Below are the band gap, maximum zone-centre phonon frequency without LO shift, formation energy and bulk modulus of 9 crystals of three elements. The values are results of PBEsol calculations carried out with VASP.

```
crystal,structure,band gap (eV),"max. phonon at Γ, no LO shift (cm⁻¹)",formation energy (eV/atom),bulk modulus (GPa)
Al2InN3,I4/mmm,2.079,717,-0.6746,221.74
PdIrSi2,Pmm2,0.000,372,-0.6006,214.68
TiBiO3,cubic perovskite,0.000,544,-2.1012,193.32
ScAgO3,cubic perovskite,0.000,805,-0.8884,165.00
Mg2Sc6C,Fm-3m,0.000,459,-0.1988,63.06
Cd2TeS,P-4m2,0.431,236,-0.4612,50.07
CdSnSb2,P3m1,0.000,181,0.0616,41.45
Li2CdPb,Heusler,0.000,290,-0.2914,37.46
Li2CuBr3,P-3m1,2.040,354,-1.1669,37.30
```

The bulk modulus and the maximum zone-centre phonon frequency without LO shift tend to increase together: crystals with a higher bulk modulus mostly have a higher maximum zone-centre phonon frequency without LO shift. One exception is PdIrSi2. Its bulk modulus is higher than that of ScAgO3 (214.68 GPa against 165.00 GPa), but its maximum zone-centre phonon frequency without LO shift, 372 cm⁻¹, is lower than that of ScAgO3, 805 cm⁻¹. ScAgO3 has the highest maximum zone-centre phonon frequency without LO shift (805 cm⁻¹) and CdSnSb2 the lowest (181 cm⁻¹). Separating the 3 crystals that contain cadmium from the others gives mean maximum zone-centre phonon frequencies without LO shift of 236 cm⁻¹ and 542 cm⁻¹, respectively.